# Log entry: volume per atom and density of crystals of space group P3m1

The numbers in this table are calculated, not measured: volume per atom and density for 19 crystals of space group P3m1, from PBEsol runs in the unnamed plane-wave code. The column for mean atomic mass is just taken from the formula, no calculation involved.

| crystal | mean atomic mass (u) | volume per atom (Å³) | density (g/cm³) |
|---|---|---|---|
| B4PN3 | 15 | 7.128 | 3.385 |
| Si4GeC5 | 25 | 10.642 | 3.823 |
| Si3GeC4 | 26 | 10.715 | 3.970 |
| VSiC2 | 26 | 10.798 | 3.962 |
| ZrSi4C5 | 26 | 11.396 | 3.841 |
| MoSi3C4 | 29 | 10.901 | 4.346 |
| MgZn2O3 | 34 | 11.817 | 4.756 |
| SiGe2C3 | 35 | 11.364 | 5.099 |
| AlBAs2 | 47 | 17.964 | 4.336 |
| MgCd2O3 | 50 | 14.715 | 5.588 |
| ZrMo3CN3 | 54 | 10.430 | 8.619 |
| GaIn3N4 | 59 | 14.450 | 6.754 |
| Si5Ge6Pb | 65 | 22.660 | 4.784 |
| TaMo3CN3 | 65 | 12.134 | 8.943 |
| In4PN3 | 67 | 17.611 | 6.273 |
| ZrHfNbN3 | 67 | 11.221 | 9.980 |
| AlInAs2 | 73 | 25.418 | 4.763 |
| GaAlSb2 | 85 | 28.829 | 4.899 |
| SrCd2BiSb | 129 | 30.579 | 6.986 |

The volume per atom of SrCd2BiSb is largest in the table at 30.579 Å³, while that of B4PN3 is smallest at 7.128 Å³. Volume per atom and mean atomic mass tend to go up together here: where the volume per atom is larger, the mean atomic mass is mostly higher as well. Compare ZrSi4C5 with ZrMo3CN3: volume per atom is 11.396 Å³ and 10.430 Å³, mean atomic mass is 26 u and 54 u. So ZrSi4C5 has the larger volume per atom but the lower mean atomic mass. The 3 crystals that contain aluminium have a mean volume per atom of 24.070 Å³. For the others the mean is 13.660 Å³.